# Films that contain sulfur: minimum direct gap, electron affinity and ionisation energy

We start with a table of 6 films that contain sulfur. Its columns show the minimum direct gap, electron affinity and ionisation energy, each calculated with VASP 6.6.1 at the MS0 level. These calculations start from crystal structures that had been relaxed with another method, namely HSE06.

```
crystal           crystal structure    film  minimum direct gap (eV)  electron affinity (eV)  ionisation energy (eV)
Mg2CdSeS2(010)               Cmc2_1   7.1 Å                    3.165                     3.3                   6.427
BeAg2SnS4(100)                  I-4  14.1 Å                    1.790                     3.7                   5.499
InAg2BS4(100)                   I-4  13.9 Å                    1.719                     3.6                   5.308
YS2(010)                       C2/m   8.5 Å                    2.502                     2.7                   5.232
Ga4CdSb4S(11-20)                R3m   8.6 Å                    1.234                     3.9                   4.877
Ag3AsS4(100)                 Pmn2_1   3.9 Å                    2.090                     3.7                   5.712
```

The minimum direct gap ranges from 1.234 eV for Ga4CdSb4S(11-20) up to 3.165 eV for Mg2CdSeS2(010). There is a tendency here: the larger the electron affinity, the smaller the minimum direct gap. It does not hold for every pair. Compare Ag3AsS4(100) with InAg2BS4(100). Although Ag3AsS4(100) has the larger electron affinity of the two (3.7 eV and 3.6 eV), its minimum direct gap of 2.090 eV is larger than the 1.719 eV of InAg2BS4(100).